For 14 crystals of space group I-4, I calculated the density, band gap, formation energy and mean nearest-neighbour distance with PBEsol in VASP 6.6.1. The results are in the table below.

```json
[
  {"crystal": "AlGaS5", "density (g/cm³)": 3.05, "band gap (eV)": 2.0, "formation energy (eV/atom)": -0.52, "mean nearest-neighbour distance (Å)": 2.31},
  {"crystal": "Al4GaAs5", "density (g/cm³)": 4.01, "band gap (eV)": 1.3, "formation energy (eV/atom)": -0.41, "mean nearest-neighbour distance (Å)": 2.46},
  {"crystal": "SrCdSn2P4", "density (g/cm³)": 4.22, "band gap (eV)": 0.3, "formation energy (eV/atom)": -0.20, "mean nearest-neighbour distance (Å)": 2.57},
  {"crystal": "YGaCu2S4", "density (g/cm³)": 4.24, "band gap (eV)": 1.4, "formation energy (eV/atom)": -0.90, "mean nearest-neighbour distance (Å)": 2.33},
  {"crystal": "ZnAl2Se4", "density (g/cm³)": 4.38, "band gap (eV)": 2.2, "formation energy (eV/atom)": -0.80, "mean nearest-neighbour distance (Å)": 2.41},
  {"crystal": "BPSe4", "density (g/cm³)": 4.43, "band gap (eV)": 0.9, "formation energy (eV/atom)": -0.08, "mean nearest-neighbour distance (Å)": 2.09},
  {"crystal": "AgSiBO4", "density (g/cm³)": 4.49, "band gap (eV)": 2.4, "formation energy (eV/atom)": -2.11, "mean nearest-neighbour distance (Å)": 1.62},
  {"crystal": "CdCuAgSiSe4", "density (g/cm³)": 5.56, "band gap (eV)": 0.2, "formation energy (eV/atom)": -0.34, "mean nearest-neighbour distance (Å)": 2.40},
  {"crystal": "MgHgGe2As4", "density (g/cm³)": 5.59, "band gap (eV)": 0.0, "formation energy (eV/atom)": -0.10, "mean nearest-neighbour distance (Å)": 2.49},
  {"crystal": "InTlAg2S4", "density (g/cm³)": 5.65, "band gap (eV)": 0.0, "formation energy (eV/atom)": -0.29, "mean nearest-neighbour distance (Å)": 2.50},
  {"crystal": "AlInAg2Te4", "density (g/cm³)": 5.73, "band gap (eV)": 0.6, "formation energy (eV/atom)": -0.26, "mean nearest-neighbour distance (Å)": 2.69},
  {"crystal": "SrCaHfTiO6", "density (g/cm³)": 6.11, "band gap (eV)": 2.9, "formation energy (eV/atom)": -3.37, "mean nearest-neighbour distance (Å)": 2.08},
  {"crystal": "Cr2AgBiO8", "density (g/cm³)": 6.21, "band gap (eV)": 1.3, "formation energy (eV/atom)": -1.51, "mean nearest-neighbour distance (Å)": 1.79},
  {"crystal": "CuAgHgSiSe4", "density (g/cm³)": 6.31, "band gap (eV)": 0.0, "formation energy (eV/atom)": -0.25, "mean nearest-neighbour distance (Å)": 2.40}
]
```

The formation energy and the band gap tend to move in opposite directions: crystals with a higher formation energy mostly show a smaller band gap. An exception can be seen in BPSe4, whose formation energy (−0.08 eV/atom) is higher than that of InTlAg2S4 (−0.29 eV/atom), while its band gap (0.9 eV) is larger than that of InTlAg2S4 (0.0 eV). The mean band gap is 2.2 eV for the 3 crystals that contain oxygen, against 0.8 eV for the rest.